9 crystals that contain tellurium were calculated with r2SCAN in the unnamed plane-wave code. The table gives their elastic constant C33 and bulk modulus.

| crystal | structure | C33 (GPa) | bulk modulus (GPa) |
|---|---|---|---|
| Nb3Te4 | P6_3/m | 131 | 61.4 |
| Cd2TeSe | R3m | 73 | 44.9 |
| MgZnHgTe3 | P3m1 | 72 | 41.6 |
| Pb3Te2S | P-3m1 | 67 | 46.5 |
| InCuTe2 | I-42d | 67 | 49.1 |
| MgCdTe2 | P-4m2 | 49 | 38.8 |
| Pb4Te3Se | R3m | 47 | 35.6 |
| Li2HgSiTe4 | I-42m | 36 | 29.2 |
| HgTe | P3_221 | 35 | 13.2 |

Nb3Te4 has the highest bulk modulus in the table, 61.4 GPa, and HgTe the lowest, 13.2 GPa. The bulk modulus and the elastic constant C33 tend to increase together across the table.

InCuTe2 and Cd2TeSe go against this: InCuTe2 has the higher bulk modulus (49.1 GPa against 44.9 GPa), yet its elastic constant C33 is lower, 67 GPa against 73 GPa. The 3 crystals that contain mercury have a mean bulk modulus of 28.0 GPa, the others one of 46.0 GPa.